Using VASP 6.6.1, the minimum direct gap, ionisation energy and electron affinity of 8 films with (001) faces that contain oxygen were calculated with MS2. The results are tabulated below. Before these calculations, the structures were relaxed with PBEsol.

```json
[
  {"crystal": "MgZnO2(001)", "crystal structure": "–", "film": "11 Å, Zn at the surface", "minimum direct gap (eV)": 3.04, "ionisation energy (eV)": 4.466, "electron affinity (eV)": 2.99},
  {"crystal": "SiO2(001)", "crystal structure": "P4_12_12", "film": "8.8 Å", "minimum direct gap (eV)": 4.02, "ionisation energy (eV)": 8.242, "electron affinity (eV)": 4.26},
  {"crystal": "ZnO(001)", "crystal structure": "rock salt", "film": "10.7 Å", "minimum direct gap (eV)": 2.36, "ionisation energy (eV)": 5.154, "electron affinity (eV)": 4.32},
  {"crystal": "RbTcO4(001)", "crystal structure": "I4_1/a", "film": "6.5 Å", "minimum direct gap (eV)": 3.86, "ionisation energy (eV)": 7.591, "electron affinity (eV)": 3.73},
  {"crystal": "HfTiO4(001)", "crystal structure": "P2_1", "film": "5.0 Å", "minimum direct gap (eV)": 3.06, "ionisation energy (eV)": 4.766, "electron affinity (eV)": 1.85},
  {"crystal": "WPbO4(001)", "crystal structure": "I4_1/a", "film": "11.9 Å", "minimum direct gap (eV)": 3.07, "ionisation energy (eV)": 7.164, "electron affinity (eV)": 4.18},
  {"crystal": "Si5Se2O8(001)", "crystal structure": "–", "film": "9 Å, Se at the surface", "minimum direct gap (eV)": 2.87, "ionisation energy (eV)": 6.717, "electron affinity (eV)": 3.90},
  {"crystal": "Si5S2O8(001)", "crystal structure": "–", "film": "9 Å, S at the surface", "minimum direct gap (eV)": 3.39, "ionisation energy (eV)": 7.314, "electron affinity (eV)": 3.96}
]
```

Where the minimum direct gap is larger, the ionisation energy is usually higher too. One exception is given by MgZnO2(001) and ZnO(001), with values of minimum direct gap of 3.04 eV and 2.36 eV and values of ionisation energy of 4.466 eV and 5.154 eV. Here the crystal with the larger minimum direct gap, MgZnO2(001), has the lower ionisation energy. Values of ionisation energy of 4.766 eV for HfTiO4(001) and 7.164 eV for WPbO4(001) are found, despite nearly equal values of minimum direct gap of 3.06 eV and 3.07 eV.